### Calculated volume per atom and formation energy for crystals of space group P-1 that contain oxygen

This table lists the volume per atom and formation energy of 11 crystals of space group P-1 that contain oxygen. All values were calculated with MACE-MPA-0 in MACE.

```
crystal,volume per atom (Å³),formation energy (eV/atom)
K4TiO4,19.605,-2.21
Zn2AsHO5,12.259,-1.48
BaCdAs2O7,15.482,-1.83
Sb4S5O5,22.817,-0.51
HfTiSn2O8,12.129,-2.60
Y5Al3O12,11.561,-3.44
Li4SiO4,9.611,-2.49
Ca2MgAs2H4O10,10.980,-2.02
K4PbO4,22.017,-1.40
BiSbAs2O10,14.726,-1.25
Ti2GeSnO8,10.898,-2.45
```

Crystals with a higher formation energy tend to have a larger volume per atom as well. Take Zn2AsHO5 and K4TiO4. The formation energy of Zn2AsHO5 is higher, -1.48 eV/atom against -2.21 eV/atom. But its volume per atom is smaller, 12.259 Å³ against 19.605 Å³. Of all crystals here, Sb4S5O5 has the highest formation energy: -0.51 eV/atom. Y5Al3O12 has the lowest formation energy: -3.44 eV/atom.